The table below lists 6 crystals of space group P-62m with their lattice parameter a, basal-plane Drude plasma energy and maximum zone-centre phonon frequency without LO shift, all calculated with PBEsol in VASP 6.6.1.

| crystal | a (Å) | basal-plane Drude plasma energy (eV) | max. phonon at Γ, no LO shift (cm⁻¹) |
|---|---|---|---|
| InAg5 | 5.023 | 7.08 | 169.8 |
| Pt5Mo | 4.783 | 4.36 | 191.5 |
| AlAu5 | 4.985 | 6.85 | 197.7 |
| InPd5 | 4.807 | 4.90 | 213.5 |
| Pd5Mo | 4.763 | 3.12 | 233.3 |
| Rh5Mo | 4.693 | 4.68 | 252.6 |

Crystals with a larger lattice parameter a mostly have a higher basal-plane Drude plasma energy as well, although this is a tendency rather than a strict rule. An exception appears with Pt5Mo and Rh5Mo. The basal-plane Drude plasma energy of Pt5Mo is lower (4.36 eV, against 4.68 eV for Rh5Mo), even though Pt5Mo has the larger lattice parameter a (4.783 Å, against 4.693 Å). If we separate out the 3 crystals that contain molybdenum, their basal-plane Drude plasma energy averages 4.05 eV. For the rest, the average is 6.28 eV.